This entry records surface energy and density of states near the Fermi level of 8 films with (10-10) faces. The values were calculated with PBE, using the unnamed code.

| crystal | crystal structure | film | surface energy (J/m²) | DOS within 0.2 eV of the Fermi level (states/eV per atom) |
|---|---|---|---|---|
| La2Sn(10-10) | P6_3/mmc | 14.7 Å | 0.823 | 1.4 |
| ScNbInC(10-10) | P6_3mc | 11.3 Å | 2.046 | 0.6 |
| AlNi(10-10) | R-3m | 7.1 Å | 1.403 | 0.5 |
| NbN(10-10) | NiAs type | 5.2 Å | 2.114 | 0.8 |
| HfOs2(10-10) | P6_3/mmc | 13.5 Å | 2.820 | 1.1 |
| BaCu(10-10) | P6_3/mmc | 7.7 Å | 0.569 | 0.8 |
| NiPdSi(10-10) | P-62m | 10.6 Å | 1.710 | 0.3 |
| ZrN(10-10) | NiAs type | 8.3 Å | 2.031 | 0.4 |

Across these crystals, the density of states near the Fermi level showed no clear dependence on the surface energy. The surface energy ranged from 0.569 J/m² for BaCu(10-10) to 2.820 J/m² for HfOs2(10-10).